The table covers 14 crystals with the fcc structure. Its columns give the longitudinal speed of sound, elastic constant C11, shear modulus and mean nearest-neighbour distance, computed with CHGNet 0.3.0 in the chgnet package.

```
crystal,longitudinal speed of sound (km/s),C11 (GPa),shear modulus (GPa),mean nearest-neighbour distance (Å)
Cu,4.88,189,31,2.5576
Co,4.47,146,46,2.4781
Hf,3.08,115,10,3.1636
Au,2.56,115,8,2.9498
Ag,3.11,88,17,2.9409
Sc,4.49,56,11,3.2669
Pd,4.20,183,31,2.7953
Ti,4.48,88,6,2.9106
Pt,3.64,256,27,2.8118
Ru,5.34,304,44,2.7033
Ir,4.54,432,76,2.7411
Ni,5.83,269,69,2.4773
Rh,5.01,273,56,2.7201
Y,3.37,43,8,3.5976
```

Crystals with a higher shear modulus tend to have a smaller mean nearest-neighbour distance. The rule is not strict. Compare Sc and Ti. Sc has the higher shear modulus, 11 GPa against 6 GPa. But its mean nearest-neighbour distance, 3.2669 Å, is larger than the 2.9106 Å of Ti. The largest mean nearest-neighbour distance belongs to Y, with 3.5976 Å. The smallest mean nearest-neighbour distance belongs to Ni, with 2.4773 Å.